Calculated defect formation energy and density of states near the Fermi level for hydrogen interstitials

I ran PBE calculations in CP2K 2026.2 for 9 hydrogen interstitials, and the table gives their defect formation energy and density of states near the Fermi level.

\begin{tabular}{lrrrr}
\hline
crystal & crystal structure & defect & defect formation energy (eV) & DOS within 0.4 eV of the Fermi level (states/eV per atom) \\
\hline
TaV4Cr & F-43m & H interstitial, cell of 25 atoms & -0.431 & 0.68 \\
Ru & fcc & H interstitial, cell of 28 atoms & 0.166 & 1.03 \\
NbW2 & I4/mmm & H interstitial, −1.6\% biaxial strain in the (001) plane, cell of 28 atoms & 0.183 & 0.41 \\
WMo & Cmmm & H interstitial, cell of 33 atoms & 0.675 & 0.57 \\
AlAg & Pmmn & H interstitial, −1.2\% biaxial strain in the (010) plane, cell of 33 atoms & 0.888 & 0.27 \\
WP & Pnma & H interstitial, cell of 33 atoms & 0.956 & 0.47 \\
NbN & NiAs type & H interstitial, cell of 37 atoms & 1.207 & 0.18 \\
MoN & P6\_3mc & H interstitial, cell of 33 atoms & 2.189 & 0.39 \\
TiN & rock salt & H interstitial, cell of 33 atoms & 2.408 & 0.41 \\
\hline
\end{tabular}

Where the density of states near the Fermi level is higher, the defect formation energy is mostly lower. Against this trend, the H interstitial in TiN has a defect formation energy of 2.408 eV, which is higher than the 0.888 eV of the H interstitial in AlAg, although its density of states near the Fermi level of 0.41 states/eV per atom is higher than the 0.27 states/eV per atom of the H interstitial in AlAg. In this set, the H interstitial in TiN has the highest defect formation energy and the H interstitial in TaV4Cr the lowest defect formation energy, with values of 2.408 eV and −0.431 eV.